# Selected point defects in crystals that contain tungsten: calculated maximum shift of a host atom and outward shift of the neighbours

This table contains calculated maximum shift of a host atom and outward shift of the neighbours for 19 point defects in crystals that contain tungsten. Method: r2SCAN+rVV10. Code: unnamed code.

| crystal | crystal structure | defect | max. shift of a host atom (Å) | mean outward shift of neighbours (Å) |
|---|---|---|---|---|
| WMo2Te4Se2 | P-6m2 | Mo vacancy, cell of 35 atoms | 0.25 | -0.08 |
| WMo3Te7S | Cm | Te vacancy (site 1 of 7), cell of 23 atoms | 0.16 | -0.09 |
| TaWMo2S8 | Pmm2 | Ta-on-Mo antisite (site 1 of 2), cell of 24 atoms | 0.04 | 0.03 |
| W2Mo2Te5Se2S | Cm | Te vacancy (site 5 of 5), cell of 23 atoms | 0.17 | -0.11 |
| WMo3Te6Se2 | P3m1 | Mo vacancy (site 1 of 3), cell of 35 atoms | 0.26 | 0.05 |
| WMoSe4 | P-6m2 | Se vacancy (next to 3 W), cell of 23 atoms | 0.09 | -0.08 |
| Hf3WSe8 | Pmm2 | Se vacancy (site 4 of 4), cell of 23 atoms | 0.72 | 0.27 |
| WMoSe2S2 | P3m1 | W vacancy (next to 6 S), cell of 35 atoms | 0.33 | 0.04 |
| W2Mo2Te7Se | Pm | W vacancy (next to 2 Se, 4 Te and 2 W), cell of 23 atoms | 0.60 | 0.05 |
| TaWSe2S2 | P3m1 | W-on-Se antisite (next to 3 W), cell of 24 atoms | 0.19 | -0.18 |
| WMoC | P2_12_12 | W vacancy, cell of 23 atoms | 0.13 | -0.06 |
| WSeS | P6_3mc | S-on-W antisite, cell of 24 atoms | 0.15 | 0.09 |
| W4Te7Se | Cm | W vacancy (site 2 of 4), cell of 23 atoms | 0.38 | -0.05 |
| WO3 | P6/mmm | W vacancy, cell of 23 atoms | 0.67 | -0.21 |
| NbWSe4 | P-6m2 | Nb-on-W antisite, cell of 24 atoms | 0.03 | 0.03 |
| NbW2MoS8 | P-6m2 | S-on-W antisite, cell of 36 atoms | 0.18 | 0.10 |
| WS2 | P6_3/mmc | W vacancy, cell of 23 atoms | 0.09 | 0.02 |
| W4Te3Se5 | Pm | Se vacancy (site 4 of 5), cell of 23 atoms | 0.14 | -0.09 |
| WMo3Te7Se | P3m1 | W-on-Mo antisite (site 3 of 3), cell of 36 atoms | 0.01 | 0.00 |

The Se vacancy in Hf3WSe8 has the largest maximum shift of a host atom in the table, 0.72 Å. The smallest is that of the W-on-Mo antisite in WMo3Te7Se, 0.01 Å. No trend linking outward shift of the neighbours to maximum shift of a host atom is evident in the data.